## Calculated elastic constant C44, Young's modulus and maximum zone-centre phonon frequency without LO shift of crystals that contain platinum

The table lists the elastic constant C44, Young's modulus and maximum zone-centre phonon frequency without LO shift of 11 crystals that contain platinum, calculated with MACE-MPA-0 in MACE 0.3.16.

| crystal | structure | C44 (GPa) | Young's modulus (GPa) | max. phonon at Γ, no LO shift (cm⁻¹) |
|---|---|---|---|---|
| CdPtPb | half-Heusler | 12.3 | 37.88 | 98.08 |
| NbPt3 | Cu3Au type | 81.6 | 204.57 | 146.34 |
| InPt2Ir | P4/mmm | 96.1 | 191.10 | 170.45 |
| NiAgPt2 | P4/mmm | 72.5 | 163.55 | 197.69 |
| MnFe2Pt | P-6m2 | 32.4 | 135.17 | 199.46 |
| Co3Pt2W5 | P4/mmm | 153.2 | 351.31 | 206.60 |
| PtRu5 | P-6m2 | 139.5 | 443.59 | 221.07 |
| MnNi9PdPt | P4mm | 121.6 | 235.80 | 240.26 |
| Sc2PtIr | P4/mmm | 71.6 | 129.57 | 282.12 |
| CoPt3Si4 | I4mm | 79.5 | 195.72 | 365.40 |
| CoNi2Pt3Si3 | P3m1 | 5.8 | 55.80 | 390.19 |

The highest maximum zone-centre phonon frequency without LO shift in the table belongs to CoNi2Pt3Si3, at 390.19 cm⁻¹, and the lowest maximum zone-centre phonon frequency without LO shift to CdPtPb, at 98.08 cm⁻¹. No consistent trend connects the Young's modulus with the maximum zone-centre phonon frequency without LO shift in this table. Averaged over the 3 crystals that contain cobalt, the maximum zone-centre phonon frequency without LO shift is 320.73 cm⁻¹, against 194.43 cm⁻¹ for the rest.